The table below lists the lattice parameter a, effective hole mass and effective electron mass of 6 crystals of space group P31m that contain selenium. All values were calculated with LDA in VASP.

| crystal | a (Å) | hole mass (mₑ) | electron mass (mₑ) |
|---|---|---|---|
| MgZn3Be2Se6 | 6.69 | 0.4 | 0.148 |
| Mg2Zn3CdSe6 | 7.01 | 0.3 | 0.114 |
| MgZn3Pb2Se6 | 7.02 | 0.4 | 0.376 |
| Zn6Te3Se2S | 7.03 | 0.2 | 0.099 |
| MgZn3Cd2Se6 | 7.04 | 0.3 | 0.095 |
| MgZn3Hg2Se6 | 7.04 | 0.2 | 0.061 |

Mg2Zn3CdSe6 and MgZn3Pb2Se6 have nearly the same lattice parameter a (7.01 Å and 7.02 Å), but their effective electron masses differ clearly: 0.114 mₑ against 0.376 mₑ. By and large, the lattice parameter a and the effective electron mass move in opposite directions here: where the lattice parameter a is larger, the effective electron mass is usually smaller. There are exceptions, MgZn3Pb2Se6 among them. Its lattice parameter a (7.02 Å) is larger than that of MgZn3Be2Se6 (6.69 Å), while its effective electron mass (0.376 mₑ) is larger than that of MgZn3Be2Se6 (0.148 mₑ).

A word of caution: whether all of these crystals can be made is not something these calculations show. Some of them have never left the paper.